**Films with (001) faces: electron affinity and minimum direct gap**

For 13 films with (001) faces, electron affinity and minimum direct gap were calculated with HSE06 using VASP 6.6.1. The results are tabulated below. All structures had been relaxed with PBE before these calculations.

```
crystal,crystal structure,film,electron affinity (eV),minimum direct gap (eV)
SnO2(001),–,"8 Å, Sn at the surface",5.71,2.0
CdSbS2Cl(001),Pnma,6.4 Å,4.22,2.0
AgCl(001),rock salt,11.2 Å,3.99,3.8
SiO2(001),P4_12_12,12.4 Å,3.94,5.4
SnSe(001),rock salt,9.1 Å,3.71,0.7
Ge(001),diamond,"13.0 Å, H-capped",3.59,1.4
ScN(001),–,"11 Å, Sc at the surface",3.03,1.0
BiF3(001),Pnma,7.6 Å,3.00,5.7
TlI(001),rock salt,7.1 Å,2.36,3.6
CsGaS2(001),C2/c,11.1 Å,2.25,3.7
PbF2(001),Pnma,11.5 Å,1.80,5.8
Na2InCuP2(001),P-4m2,14.2 Å,1.76,0.8
SrO(001),rock salt,10.4 Å,1.15,3.4
```

In this set, the electron affinity does not follow the minimum direct gap in any clear way. The electron affinity ranges from 1.15 eV for SrO(001) to 5.71 eV for SnO2(001).